This table gathers density of states near the Fermi level, change in volume per atom and distance to the site's neighbours for 18 point defects in crystals that contain oxygen. All of them came from PBE calculations run in the unnamed plane-wave code.

| crystal | crystal structure | defect | DOS within 0.4 eV of the Fermi level (states/eV per atom) | change in volume (%) | mean distance to neighbours (Å) |
|---|---|---|---|---|---|
| La6In2CO | P4/mmm | 8.33% Ba | 0.68 | 1.78 | 2.8149 |
| SrGe2PbO6 | P4/mmm | Ca-doped, cell of 40 atoms | 0.02 | -0.39 | 2.6867 |
| Ba2YCu3O8 | P4/mmm | Eu-doped, cell of 28 atoms | 0.55 | -1.21 | 2.5852 |
| TaWO4 | Cmmm | 6.25% Br | 0.51 | 5.39 | 2.4732 |
| Ru2O3 | C2/c | 4.17% F | 0.52 | 1.01 | 2.2095 |
| IrWO4 | I4_1md | 25% Sb | 0.48 | 3.73 | 2.1951 |
| BaBiO3 | C2/m | 4.17% N | 0.14 | -0.54 | 2.1849 |
| Cu2As2O7 | C2 | 16.7% Ag | 0.17 | 1.56 | 2.1409 |
| TiTaO4 | I4_1md | Mn-doped, cell of 36 atoms | 0.35 | 0.44 | 2.1336 |
| CoPdO2 | R-3m | Cl-doped, cell of 28 atoms | 0.39 | 4.03 | 2.1333 |
| MnIn2FeO6 | P-6m2 | 12.5% Sn | 0.22 | 0.14 | 2.1295 |
| HgReO3 | cubic perovskite | In-doped, cell of 40 atoms | 0.54 | 2.52 | 2.1239 |
| HfWO4 | P-1 | 25% Nb | 0.47 | 0.50 | 2.1147 |
| AlCo4SiO8 | F-43m | Zn-doped, cell of 28 atoms | 0.51 | 0.45 | 2.1036 |
| VO2 | P4_2/mnm | W-doped, cell of 24 atoms | 0.47 | 3.12 | 1.9330 |
| CuO | P4_2/mmc | H-doped, cell of 32 atoms | 0.53 | -1.29 | 1.8232 |
| Cu4SiGeO8 | I-4 | 12.5% N | 0.34 | 0.81 | 1.8061 |
| Be3CuO4 | Amm2 | N-doped, cell of 32 atoms | 0.33 | 0.21 | 1.6804 |

The density of states near the Fermi level ranged from 0.02 states/eV per atom for Ca-doped SrGe2PbO6 to 0.68 states/eV per atom for La6In2CO with 8.33% Ba. In this table, the change in volume per atom and the density of states near the Fermi level showed no clear relation to each other.